### Crystals that contain hafnium: calculated density of states near the Fermi level and volume per atom

For 10 crystals that contain hafnium, we calculated the density of states near the Fermi level and volume per atom with PBE, using Quantum ESPRESSO 7.5, and the results are collected in the table below.

<table>
<tr><th>crystal</th><th>DOS within 0.2 eV of the Fermi level (states/eV per atom)</th><th>volume per atom (Å³)</th></tr>
<tr><td>ZrHf (CsCl type)</td><td>1.84</td><td>22.5</td></tr>
<tr><td>Hf4NbC5 (R-3m)</td><td>0.23</td><td>12.3</td></tr>
<tr><td>HfWSi (Ima2)</td><td>0.52</td><td>16.5</td></tr>
<tr><td>Zr3HfN4 (Cmmm)</td><td>0.33</td><td>12.0</td></tr>
<tr><td>Hf2Nb2MoC5 (R-3m)</td><td>0.33</td><td>11.6</td></tr>
<tr><td>ZrHf3N2 (Amm2)</td><td>0.44</td><td>15.7</td></tr>
<tr><td>HfTi3N4 (P4/mmm)</td><td>0.42</td><td>10.2</td></tr>
<tr><td>Zr3HfSi2Ge2 (Pm)</td><td>0.23</td><td>18.2</td></tr>
<tr><td>HfMo3N4 (Cmmm)</td><td>0.68</td><td>10.5</td></tr>
<tr><td>Zr2HfTaN4 (P4mm)</td><td>0.34</td><td>11.7</td></tr>
</table>

The values of the volume per atom span from 10.2 Å³, found for HfTi3N4, to 22.5 Å³, found for ZrHf. The density of states near the Fermi level does not follow the volume per atom in any evident way across this set. Of the entries, 5 crystals contain nitrogen, and their mean volume per atom is 12.0 Å³, whereas the remaining crystals average 16.2 Å³.